Using PBE+D3(BJ) in VASP, we calculated the density, lattice parameter a and Young's modulus of 6 crystals with the fluorite structure, and the results are collected in the table below.

| crystal | density (g/cm³) | a (Å) | Young's modulus (GPa) |
|---|---|---|---|
| BaCl2 | 3.5 | 7.3271 | 31.8 |
| LuH2 | 9.6 | 4.9699 | 158.0 |
| WO2 | 12.0 | 4.9230 | 134.4 |
| CaH2 | 1.8 | 5.3560 | 81.6 |
| SrH2 | 3.0 | 5.8086 | 62.6 |
| LaH2 | 5.3 | 5.5951 | 85.7 |

As a loose trend, the Young's modulus is lower in those crystals whose lattice parameter a is larger. The comparison of LuH2 with WO2 goes against the trend. With 4.9699 Å to 4.9230 Å, LuH2 has the larger lattice parameter a, but with 158.0 GPa to 134.4 GPa, its Young's modulus is the higher of the two. No crystal in the table has a Young's modulus above that of LuH2, which comes to 158.0 GPa, and none falls below that of BaCl2, at 31.8 GPa.